# Calculated lattice parameter a and minimum optical phonon frequency of crystals with the fluorite structure

Listed below are the lattice parameter a and minimum optical phonon frequency of 7 crystals with the fluorite structure, as calculated with PBEsol in VASP 6.6.1.

<table>
<tr><th>crystal</th><th>a (Å)</th><th>min. optical phonon at Γ (cm⁻¹)</th></tr>
<tr><td>ZrH2</td><td>4.763</td><td>1084</td></tr>
<tr><td>HgSn2</td><td>6.964</td><td>74</td></tr>
<tr><td>CoNi2</td><td>5.289</td><td>203</td></tr>
<tr><td>ErH2</td><td>5.147</td><td>913</td></tr>
<tr><td>GeF2</td><td>5.443</td><td>−104</td></tr>
<tr><td>TiH2</td><td>4.376</td><td>1162</td></tr>
<tr><td>NiCu2</td><td>5.393</td><td>187</td></tr>
</table>

The lattice parameter a is largest for HgSn2 (6.964 Å) and smallest for TiH2 (4.376 Å). Crystals with a larger lattice parameter a tend to have a lower minimum optical phonon frequency. Counter to the trend, HgSn2 shows a minimum optical phonon frequency of 74 cm⁻¹, which is higher than the −104 cm⁻¹ found for GeF2, even though HgSn2 has the larger lattice parameter a (6.964 Å against 5.443 Å).

In the table, negative phonon frequencies denote imaginary frequencies, which indicate that the structure is not stable in this form.